## Crystals of space group P3m1: density of states near the Fermi level, Fermi velocity and volume per atom

The data set covers 9 crystals of space group P3m1. Their density of states near the Fermi level, Fermi velocity and volume per atom are computed values, from PBE calculations run in VASP 6.6.1.

| crystal | DOS within 0.2 eV of the Fermi level (states/eV per atom) | mean Fermi velocity (×10⁵ m/s) | volume per atom (Å³) |
|---|---|---|---|
| AuBiTe2 | 0.276 | 4.062 | 37.49 |
| HgMoSbN | 0.505 | 4.507 | 29.40 |
| CdHgSbCl | 0.230 | 3.627 | 35.88 |
| InAgAuPd | 0.351 | 8.662 | 18.61 |
| MoGeSnC | 0.361 | 3.977 | 18.77 |
| CoCuSbP | 0.533 | 4.993 | 16.00 |
| LiGaTeO | 0.408 | 6.182 | 18.44 |
| PtTeSe | 0.325 | 4.759 | 23.54 |
| FeCoPd | 1.173 | 2.482 | 13.03 |

In most cases, the entries with a higher density of states near the Fermi level are those with a smaller volume per atom. The trend does not hold for HgMoSbN and InAgAuPd. Although HgMoSbN has the higher density of states near the Fermi level of the two (0.505 states/eV per atom versus 0.351 states/eV per atom), its volume per atom of 29.40 Å³ is larger than that of InAgAuPd (18.61 Å³).

With PBE, volumes generally come out slightly above measured values, and densities slightly below. Not every crystal in this data set has necessarily been made. The calculations do not settle that question, and some entries are purely theoretical.